# Crystals that contain hafnium: bulk modulus, shear modulus, mean nearest-neighbour distance and Poisson's ratio

Below you'll find 8 crystals that contain hafnium with their bulk modulus, shear modulus, mean nearest-neighbour distance and Poisson's ratio. These are calculated values. The method was SevenNet-l3i5+D3(BJ), run in SevenNet.

```json
[
  {"crystal": "HfSi5N8 (R-3m)", "bulk modulus (GPa)": 300.9, "shear modulus (GPa)": 180.27, "mean nearest-neighbour distance (Å)": 1.8345, "Poisson's ratio": 0.2503},
  {"crystal": "BaCaHf2O6 (P4/mmm)", "bulk modulus (GPa)": 166.9, "shear modulus (GPa)": 90.34, "mean nearest-neighbour distance (Å)": 2.2212, "Poisson's ratio": 0.2708},
  {"crystal": "BaSrHfTiO6 (Pmm2)", "bulk modulus (GPa)": 149.0, "shear modulus (GPa)": 87.99, "mean nearest-neighbour distance (Å)": 2.1258, "Poisson's ratio": 0.2532},
  {"crystal": "Ba3HfTi2O9 (Amm2)", "bulk modulus (GPa)": 128.1, "shear modulus (GPa)": 81.78, "mean nearest-neighbour distance (Å)": 2.1114, "Poisson's ratio": 0.2368},
  {"crystal": "Ca4HfSn3O12 (P-1)", "bulk modulus (GPa)": 157.8, "shear modulus (GPa)": 80.95, "mean nearest-neighbour distance (Å)": 2.1286, "Poisson's ratio": 0.2809},
  {"crystal": "HfS2 (Pa-3)", "bulk modulus (GPa)": 105.9, "shear modulus (GPa)": 36.90, "mean nearest-neighbour distance (Å)": 2.5446, "Poisson's ratio": 0.3438},
  {"crystal": "HfS2 (P6_3mc)", "bulk modulus (GPa)": 41.6, "shear modulus (GPa)": 25.42, "mean nearest-neighbour distance (Å)": 2.5368, "Poisson's ratio": 0.2463},
  {"crystal": "HfSn2Se4S2 (Cm)", "bulk modulus (GPa)": 31.7, "shear modulus (GPa)": 17.27, "mean nearest-neighbour distance (Å)": 2.6240, "Poisson's ratio": 0.2694}
]
```

Crystals with a higher shear modulus mostly have a higher bulk modulus as well. It is a tendency, not a strict rule. Compare BaSrHfTiO6 with Ca4HfSn3O12. BaSrHfTiO6 has the higher shear modulus of the two, 87.99 GPa against 80.95 GPa. Its bulk modulus is still lower, 149.0 GPa against 157.8 GPa.

The highest shear modulus belongs to HfSi5N8, with 180.27 GPa. The lowest belongs to HfSn2Se4S2, with 17.27 GPa. 3 crystals in the table contain sulfur. Their mean shear modulus is 26.53 GPa, against 104.27 GPa for the others.